In this exercise we look at 9 crystals that contain cobalt. Their bulk modulus, Young's modulus, Poisson's ratio and density were calculated with PBE, using the unnamed plane-wave code, and are listed in the table.

| crystal | bulk modulus (GPa) | Young's modulus (GPa) | Poisson's ratio | density (g/cm³) |
|---|---|---|---|---|
| Co2Au (I4/mmm) | 166.80 | 157 | 0.34 | 12.98 |
| InFe2Co (P4/mmm) | 145.70 | 150 | 0.33 | 8.66 |
| CdCo6Ge6 (P6/mmm) | 156.29 | 172 | 0.32 | 8.57 |
| FeCo2Ni (P4/mmm) | 197.69 | 241 | 0.30 | 8.68 |
| MnFe6Co (P4/mmm) | 194.28 | 245 | 0.29 | 8.20 |
| Al4CoRu3 (Im-3m) | 196.64 | 269 | 0.27 | 7.42 |
| Ti4Co4Sb3As (P-43m) | 145.42 | 199 | 0.27 | 7.28 |
| Ti4Co4SbAs3 (P-43m) | 155.45 | 215 | 0.27 | 6.99 |
| Al4Co3Ru (Im-3m) | 185.63 | 302 | 0.23 | 6.59 |

Of all the crystals listed, Co2Au has the highest density (12.98 g/cm³) and Al4Co3Ru the lowest (6.59 g/cm³). On the whole, the density is higher where the Poisson's ratio is higher. Against this tendency, InFe2Co has a higher Poisson's ratio than FeCo2Ni (0.33 against 0.30) and still a lower density (8.66 g/cm³ against 8.68 g/cm³).